**Comparing volume per atom and formation energy across crystals of space group R3m that contain arsenic**

This table covers 9 crystals of space group R3m that contain arsenic. For each one it gives the volume per atom and formation energy. We calculated these with PBE, using the unnamed plane-wave code.

\begin{tabular}{lrr}
\hline
crystal & volume per atom (Å³) & formation energy (eV/atom) \\
\hline
In4SbAsP2 & 29.6 & -0.170 \\
Al2In3As5 & 27.0 & -0.313 \\
Ga5Sb2As3 & 26.2 & -0.243 \\
In5As4N & 26.7 & -0.030 \\
Al4In4SbAs3P4 & 25.7 & -0.338 \\
Al3GaInAs5 & 24.7 & -0.393 \\
AlGa7As6N2 & 20.4 & -0.186 \\
GaIn3As2P2 & 26.5 & -0.260 \\
K2Li2AsBr & 34.3 & -0.746 \\
\hline
\end{tabular}

Of all the crystals, K2Li2AsBr has the largest volume per atom (34.3 Å³). AlGa7As6N2 has the smallest volume per atom (20.4 Å³). We see no clear link between the volume per atom and the formation energy here.